The table below lists the calculated maximum shift of a host atom, outward shift of the neighbours and defect formation energy of 11 boron vacancies. All values were obtained with PBEsol in the unnamed code.

| crystal | crystal structure | defect | max. shift of a host atom (Å) | mean outward shift of neighbours (Å) | defect formation energy (eV) |
|---|---|---|---|---|---|
| TiNbB4 | P6/mmm | B vacancy, cell of 53 atoms | 0.05 | 0.01 | 1.56 |
| TaB | rock salt | B vacancy, cell of 31 atoms | 0.05 | 0.05 | 0.24 |
| Fe2B | I4/mcm | B vacancy, cell of 23 atoms | 0.04 | -0.01 | 1.92 |
| WB4 | Immm | B vacancy, cell of 39 atoms | 0.20 | 0.07 | 2.21 |
| B6PN5 | P31m | B vacancy (next to 3 N), cell of 35 atoms | 0.42 | 0.30 | 3.82 |
| Ta3V3B4 | P2/m | B vacancy (site 1 of 2), cell of 29 atoms | 0.12 | 0.12 | 3.09 |
| WMoB | P3m1 | B vacancy, cell of 26 atoms | 0.07 | -0.03 | 2.23 |
| ZnAlIr4B4 | C2/m | B vacancy (site 1 of 2), cell of 29 atoms | 0.08 | -0.01 | 1.38 |
| B4C | R-3m | B vacancy (next to 6 B), cell of 59 atoms | 0.17 | 0.03 | 5.30 |
| FeNiB | Ima2 | B vacancy, cell of 23 atoms | 0.05 | -0.01 | 1.44 |
| NaPt3B | P6/mmm | B vacancy, cell of 29 atoms | 0.11 | -0.05 | 1.97 |

The highest defect formation energy in the table belongs to the B vacancy in B4C, at 5.30 eV, and the lowest to the B vacancy in TaB, at 0.24 eV. There is a general tendency for the maximum shift of a host atom to be larger in crystals whose defect formation energy is higher. Not every pair follows the rule. For the B vacancy in Fe2B the defect formation energy is 1.92 eV and for the B vacancy in ZnAlIr4B4 it is 1.38 eV, yet the maximum shift of a host atom of the B vacancy in Fe2B (0.04 Å) is smaller than that of the B vacancy in ZnAlIr4B4 (0.08 Å).

All defects considered are neutral. Their energies are given for atoms exchanged with the pure elements.